## Defect formation energy and density of states near the Fermi level across point defects in crystals that contain zirconium

For 19 point defects in crystals that contain zirconium we have calculated the defect formation energy and density of states near the Fermi level with PBEsol, using VASP 6.6.1, and the results are collected in the following table.

```
crystal     crystal structure                                                     defect  defect formation energy (eV)  DOS within 0.4 eV of the Fermi level (states/eV per atom)
ZrNbCN                   P3m1                           N interstitial, cell of 37 atoms                           2.6                                                       0.25
ZrWC                     P3m1                           H interstitial, cell of 28 atoms                          -0.9                                                       0.51
ZrP2                     Pnma           Zr-on-P antisite (6-fold site), cell of 24 atoms                           5.6                                                       0.33
ZrHfTa2O8                  Pm                           O interstitial, cell of 25 atoms                          -2.5                                                       0.30
Zr4HfSe10                R-3m                 Se vacancy (site 2 of 5), cell of 44 atoms                           0.7                                                       0.37
ZrTi3Si8                   Cm          Zr-on-Ti antisite (site 1 of 2), cell of 24 atoms                           0.0                                                       0.27
Zr5HfN6                  P2/m                           O interstitial, cell of 25 atoms                          -0.2                                                       0.28
ZrTi2N3                I4/mmm        N vacancy (next to 2 Ti and 4 Zr), cell of 29 atoms                           3.2                                                       0.42
Zr3HfN4                  C2/m        N vacancy (next to 1 Hf and 5 Zr), cell of 31 atoms                           3.5                                                       0.33
Zr4Al2CO                P-3m1                               Al vacancy, cell of 31 atoms                           2.8                                                       0.52
Zr3NbC4                  R-3m          Nb-on-Zr antisite (site 2 of 2), cell of 32 atoms                           0.4                                                       0.26
Zr2HfCN2                 P3m1  Hf-on-Zr antisite (next to 3 C and 3 N), cell of 24 atoms                          -0.1                                                       0.29
ZrTiN2                   R-3m                           O interstitial, cell of 29 atoms                           0.6                                                       0.34
ZrTiH2                   Pmmm                           C interstitial, cell of 33 atoms                          -0.6                                                       0.53
ZrCu5                   F-43m                Cu vacancy (16-fold site), cell of 23 atoms                           1.7                                                       0.50
ZrHf3C2N2              I4/mmm                               Zr vacancy, cell of 31 atoms                           5.2                                                       0.19
LiYZrHf                  P3m1                               Li vacancy, cell of 35 atoms                           1.1                                                       1.12
CaLi2ZrAs4               P4mm                        As-on-Li antisite, cell of 32 atoms                           1.4                                                       0.26
Zr2CuSe4               spinel                               Cu vacancy, cell of 27 atoms                          -0.3                                                       0.34
```

Within this set of crystals, the density of states near the Fermi level and the defect formation energy vary without any clear connection between them. With 0.51 states/eV per atom and 0.52 states/eV per atom, the H interstitial in ZrWC and the Al vacancy in Zr4Al2CO hardly differ in density of states near the Fermi level, and yet the defect formation energy of the H interstitial in ZrWC, -0.9 eV, is clearly distinct from that of the Al vacancy in Zr4Al2CO, 2.8 eV. The density of states near the Fermi level is highest for the Li vacancy in LiYZrHf, where it reaches 1.12 states/eV per atom, and lowest for the Zr vacancy in ZrHf3C2N2, where it comes to 0.19 states/eV per atom.

The energies listed are those of neutral defects, where atoms are exchanged with the pure elements.